Calculations with optB88-vdW in SIESTA provided the density, lattice parameter c and volume per atom of 8 crystals of space group P-31m, which are listed in the table below.

```
crystal,density (g/cm³),c (Å),volume per atom (Å³)
ZrSnCl6,2.9,7.1794,29.9
ZrGeCl6,2.8,6.7740,28.0
ZrHfCl6,3.9,6.0158,25.9
ZrHf2Se6,6.6,6.2062,25.7
Pt2SnS6,6.0,5.6497,21.5
Nb2C,7.7,4.9614,14.2
Nb2N,8.1,5.0027,13.6
W2N,16.8,4.8561,12.6
```

Of all entries, ZrSnCl6 shows the largest volume per atom and W2N the smallest, with values of 29.9 Å³ and 12.6 Å³. The lattice parameter c and the volume per atom tend to rise together: where the lattice parameter c is larger, the volume per atom is mostly larger too. ZrHf2Se6 and ZrHfCl6 run against this tendency. ZrHf2Se6 has the larger lattice parameter c of the two (6.2062 Å and 6.0158 Å), while its volume per atom is smaller (25.7 Å³ and 25.9 Å³). Averaged over the 4 crystals that contain zirconium, the volume per atom is 27.4 Å³. For the remaining crystals the mean is 15.5 Å³.